Crystals of three elements, formation energy, density and mean nearest-neighbour distance

For 10 crystals of three elements we now have formation energy, density and mean nearest-neighbour distance, calculated at the PBE level in VASP. They are all in the table.

```
crystal	structure	formation energy (eV/atom)	density (g/cm³)	mean nearest-neighbour distance (Å)
LaOs3Pb2	P6/mmm	0.63	14.495	2.87
CdPtPb	P-42m	-0.21	11.727	2.86
Ta2VAl9	Fmmm	-0.31	5.820	2.68
Al4RuMo	Cmmm	-0.35	5.720	2.65
B3SbAs2	Cm	0.16	5.458	2.11
AlInTe3	P6_3/mmc	-0.19	5.367	2.82
Cd2SeS	Ima2	-0.62	4.996	2.60
CuScO2	P-6m2	-2.03	4.647	2.12
LiNiSi2	Cmcm	-0.28	3.565	2.41
Mg2TeS	P3m1	-1.09	3.055	2.55
```

In most cases the crystal with the higher density also has the larger mean nearest-neighbour distance. Compare B3SbAs2 with Mg2TeS: density is 5.458 g/cm³ and 3.055 g/cm³, mean nearest-neighbour distance is 2.11 Å and 2.55 Å. So B3SbAs2 has the higher density but the smaller mean nearest-neighbour distance. The mean nearest-neighbour distance of LaOs3Pb2 is largest in the table at 2.87 Å, while that of B3SbAs2 is smallest at 2.11 Å. With density values of 5.458 g/cm³ and 5.367 g/cm³, B3SbAs2 and AlInTe3 are almost level, yet their mean nearest-neighbour distances differ clearly (2.11 Å against 2.82 Å).